**Crystals that contain indium compared by volume per atom, effective hole mass, band gap and formation energy**

For 16 crystals that contain indium, the volume per atom, effective hole mass, band gap and formation energy below were calculated with r2SCAN+rVV10 in the unnamed plane-wave code.

```
crystal,volume per atom (Å³),hole mass (mₑ),band gap (eV),formation energy (eV/atom)
AlGa2In2P5 (I-4m2),22.23,0.249,1.6,-0.4672
Lu3GaInN5 (R3m),12.29,0.657,1.5,-1.3010
YScInN3 (I4mm),12.88,0.403,1.0,-1.3859
InMoO4 (Cmmm),11.95,1.432,0.7,-2.0096
In4Se3S (R3m),28.66,0.230,0.8,-0.6694
GaIn3Se3S (Pm),27.32,0.264,0.9,-0.6705
In4SbAsP2 (I-42m),28.25,0.080,0.4,-0.2875
In6Se5S (Cm),28.95,0.231,0.9,-0.6691
In6SbAs2P3 (P31m),27.74,0.096,0.3,-0.2998
In8TeSe6S (P3m1),29.90,0.344,0.7,-0.6272
AlIn3O6 (R3),11.43,2.676,2.4,-2.2199
Sc3AlInN5 (R3m),10.95,0.626,1.3,-1.5887
AlInS3 (R3c),19.35,0.680,2.3,-1.0419
Sc4InN5 (Immm),11.56,0.487,1.0,-1.7971
ScInTe3 (Cmc2_1),33.01,0.402,0.7,-0.9195
AlInBN3 (P3m1),10.47,0.580,1.4,-0.5414
```

Where the effective hole mass is larger, the formation energy is mostly lower. One exception: AlInS3 has a larger effective hole mass than Sc4InN5 (0.680 mₑ against 0.487 mₑ), while its formation energy is higher (-1.0419 eV/atom against -1.7971 eV/atom). Calculations of this kind do not show whether all of these crystals can be made, and some exist only on paper.